# Calculated work function, surface energy and density of states near the Fermi level of films that contain nickel

This table covers 11 films that contain nickel. Their work function, surface energy and density of states near the Fermi level were obtained from calculations with PBE in Quantum ESPRESSO 7.5.

| crystal | crystal structure | film | work function (eV) | surface energy (J/m²) | DOS within 0.2 eV of the Fermi level (states/eV per atom) |
|---|---|---|---|---|---|
| NiS2(001) | Pnma | 5.5 Å | 5.169 | 0.257 | 0.64 |
| NiCuIrRu(110) | Pmm2 | 8.7 Å | 5.103 | 2.052 | 1.16 |
| Fe2Ni9Pt(0001) | P-3m1 | 12.4 Å | 5.046 | 2.118 | 1.15 |
| CoNiSi4(100) | C2/m | 12.4 Å | 4.896 | 1.296 | 0.27 |
| CoNiSi2(100) | Pmn2_1 | 6.3 Å | 4.723 | 1.986 | 0.51 |
| NiTe2(10-10) | CdI2 type | 10.0 Å | 4.720 | 0.409 | 0.54 |
| NiPd(11-20) | WC type | 8.1 Å | 4.679 | 1.564 | 1.67 |
| CrNiTe2(010) | Imm2 | 11.4 Å | 4.545 | 0.641 | 0.71 |
| TaNi3(001) | Pmmn | 9.1 Å | 4.398 | 2.561 | 0.62 |
| LiInCdNi(110) | F-43m | 4.5 Å | 3.767 | 0.776 | 0.64 |
| LaNiSi(110) | I4_1md | 7.4 Å | 3.405 | 1.116 | 0.70 |

Of all entries, the highest surface energy belongs to TaNi3(001) (2.561 J/m²) and the lowest surface energy to NiS2(001) (0.257 J/m²). Knowing the surface energy of one of these crystals gives little indication of its density of states near the Fermi level.